I ran PBEsol calculations in VASP for 9 point defects in crystals that contain cobalt, and the table gives their density of states near the Fermi level and maximum atomic spin moment.

| crystal | crystal structure | defect | DOS within 0.4 eV of the Fermi level (states/eV per atom) | max. spin moment of an atom (μB) |
|---|---|---|---|---|
| GaFeCo2 | Heusler | Si-doped, cell of 32 atoms | 0.572 | 2.75 |
| LiCoAs | P4/nmm | As-on-Li antisite, cell of 24 atoms | 0.629 | 0.09 |
| CaCo2As2 | I4/mmm | 10% Cu | 0.664 | 0.61 |
| CoCu3 | Cmcm | 8.33% Au | 0.736 | 1.60 |
| CoSi | CsCl type | 6.25% In | 0.751 | 0.44 |
| NbFeCo3Cu3 | P-4m2 | 8.33% Zn | 0.810 | 2.79 |
| Co | hcp | 2.78% Ag, −1.2% biaxial strain in the (0001) plane | 0.982 | 1.60 |
| Co2AuSn | Pmmm | Fe-doped, +1% biaxial strain in the (100) plane, cell of 32 atoms | 1.065 | 2.36 |
| Co3IrRu | Cm | 25% Cu | 1.451 | 1.30 |

I see no clear connection between the density of states near the Fermi level and the maximum atomic spin moment of these crystals. At the top of the density of states near the Fermi level range is Co3IrRu with 25% Cu with 1.451 states/eV per atom, and at the bottom is Si-doped GaFeCo2 with 0.572 states/eV per atom.